The table lists Young's modulus, bulk modulus and mean nearest-neighbour distance for 12 crystals of space group P4/mmm. All values were calculated with SevenNet-l3i5 in SevenNet 0.13.0.

| crystal | Young's modulus (GPa) | bulk modulus (GPa) | mean nearest-neighbour distance (Å) |
|---|---|---|---|
| NaCuF2 | 39 | 63 | 2.28 |
| Ca2AgGe | 46 | 43 | 3.19 |
| GaAuTe2 | 54 | 57 | 2.88 |
| Pb2SeS | 59 | 49 | 3.06 |
| Zr2CuPt | 76 | 131 | 2.85 |
| ScVZn2 | 81 | 108 | 2.72 |
| TaNbN2 | 91 | 321 | 2.22 |
| NbRuPb2O6 | 167 | 162 | 2.16 |
| Cr2CN | 167 | 282 | 2.06 |
| SrHf2SnO6 | 206 | 164 | 2.24 |
| Ba2ScTaO6 | 218 | 141 | 2.19 |
| ZrHfC2 | 393 | 233 | 2.34 |

Ca2AgGe has the largest mean nearest-neighbour distance in the table, at 3.19 Å. Cr2CN has the smallest, at 2.06 Å. Where the bulk modulus is higher, the mean nearest-neighbour distance is usually smaller. The trend is not followed by ZrHfC2 and Ba2ScTaO6. The bulk modulus of ZrHfC2 is higher (233 GPa, against 141 GPa for Ba2ScTaO6), while the mean nearest-neighbour distance of ZrHfC2, at 2.34 Å, is larger than the 2.19 Å of Ba2ScTaO6.